For 10 films with (10-10) faces that contain carbon, the table reports the density of states near the Fermi level and mean nearest-neighbour distance. These are calculated values: CP2K 2026.2 was used with PBE throughout.

| crystal | crystal structure | film | DOS within 0.2 eV of the Fermi level (states/eV per atom) | mean nearest-neighbour distance (Å) |
|---|---|---|---|---|
| MoC(10-10) | NiAs type | 7.5 Å | 0.43 | 2.14 |
| Mo3AsC2(10-10) | – | 8 Å, As at the surface | 0.74 | 2.21 |
| Mo3PC2(10-10) | – | 8 Å, P at the surface | 0.66 | 2.19 |
| Ta2WCN2(10-10) | – | 9 Å, C at the surface | 0.48 | 2.02 |
| Nb4Mo2C3(10-10) | – | 8 Å, Mo at the surface | 0.83 | 2.13 |
| V3WC2(10-10) | – | 10 Å, W at the surface | 0.59 | 2.01 |
| Ta3Mo3C2N4(10-10) | – | 8 Å, C at the surface | 0.44 | 2.13 |
| Nb2C(10-10) | – | 8 Å, Nb at the surface | 0.85 | 2.14 |
| NbV3C2(10-10) | – | 10 Å, Nb at the surface | 0.73 | 2.02 |
| TaV3C2(10-10) | – | 10 Å, Ta at the surface | 0.73 | 2.02 |

The mean nearest-neighbour distance does not follow the density of states near the Fermi level in any clear way here. The mean nearest-neighbour distance ranges from 2.01 Å for V3WC2(10-10) to 2.21 Å for Mo3AsC2(10-10).